Calculated electron affinity, layer spacing, ionisation energy and mean nearest-neighbour distance of sheets that contain molybdenum

Unnamed-code calculations with PBE+D3(BJ) provided the electron affinity, layer spacing, ionisation energy and mean nearest-neighbour distance of the 6 sheets that contain molybdenum in the table.

```
crystal       form  electron affinity (eV)  layer spacing (Å)  ionisation energy (eV)  mean nearest-neighbour distance (Å)
CdMoTeO6  2 layers                     4.9             9.1087                   8.035                                 1.87
MoTeSe    4 layers                     3.7             6.5634                   4.096                                 2.60
WMoSe4    3 layers                     3.9             6.3925                   4.907                                 2.53
MoSe2     3 layers                     4.0             6.3775                   4.958                                 2.53
WMoS4     2 layers                     4.1             6.0432                   5.357                                 2.40
WMoO4     5 layers                     5.4             4.9981                   6.199                                 2.03
```

The ionisation energy is highest for CdMoTeO6, at 8.035 eV, and lowest for MoTeSe, at 4.096 eV. Crystals with a larger mean nearest-neighbour distance generally have a lower ionisation energy. The 3 crystals in the table that contain selenium differ in mean ionisation energy from the others: 4.654 eV compared with 6.530 eV.